This table holds work function, surface energy and density of states near the Fermi level for 10 films that contain aluminium. The calculations used PBE as implemented in Quantum ESPRESSO.

```json
[
  {"crystal": "V2AlC(10-10)", "crystal structure": "P6_3/mmc", "film": "10.1 Å", "work function (eV)": 3.877, "surface energy (J/m²)": 3.06, "DOS within 0.2 eV of the Fermi level (states/eV per atom)": 0.80},
  {"crystal": "Nb2AlC(10-10)", "crystal structure": "P6_3/mmc", "film": "13.5 Å", "work function (eV)": 4.016, "surface energy (J/m²)": 2.81, "DOS within 0.2 eV of the Fermi level (states/eV per atom)": 0.55},
  {"crystal": "AlCo(110)", "crystal structure": "CsCl type", "film": "12.1 Å", "work function (eV)": 4.861, "surface energy (J/m²)": 2.14, "DOS within 0.2 eV of the Fermi level (states/eV per atom)": 0.54},
  {"crystal": "Ta2AlCu(110)", "crystal structure": "Pmmm", "film": "4.6 Å", "work function (eV)": 4.682, "surface energy (J/m²)": 1.98, "DOS within 0.2 eV of the Fermi level (states/eV per atom)": 1.23},
  {"crystal": "TiNbAl4(010)", "crystal structure": "Amm2", "film": "5.9 Å", "work function (eV)": 4.228, "surface energy (J/m²)": 1.91, "DOS within 0.2 eV of the Fermi level (states/eV per atom)": 0.76},
  {"crystal": "TiAl3(100)", "crystal structure": "I4/mmm", "film": "9.6 Å", "work function (eV)": 4.338, "surface energy (J/m²)": 1.82, "DOS within 0.2 eV of the Fermi level (states/eV per atom)": 0.72},
  {"crystal": "Al2CoNi(100)", "crystal structure": "P2_1", "film": "13.8 Å", "work function (eV)": 4.552, "surface energy (J/m²)": 1.79, "DOS within 0.2 eV of the Fermi level (states/eV per atom)": 0.68},
  {"crystal": "HfAl3(100)", "crystal structure": "I4/mmm", "film": "6.0 Å", "work function (eV)": 4.343, "surface energy (J/m²)": 1.72, "DOS within 0.2 eV of the Fermi level (states/eV per atom)": 0.67},
  {"crystal": "Al4Ni3(001)", "crystal structure": "C2/m", "film": "4.6 Å", "work function (eV)": 4.335, "surface energy (J/m²)": 1.27, "DOS within 0.2 eV of the Fermi level (states/eV per atom)": 0.64},
  {"crystal": "LaAl3Au(100)", "crystal structure": "I4mm", "film": "6.6 Å", "work function (eV)": 3.911, "surface energy (J/m²)": 1.21, "DOS within 0.2 eV of the Fermi level (states/eV per atom)": 0.58}
]
```

We see no clear link between the work function and the density of states near the Fermi level here. Of all crystals here, AlCo(110) has the largest work function (4.861 eV) and V2AlC(10-10) the smallest work function (3.877 eV).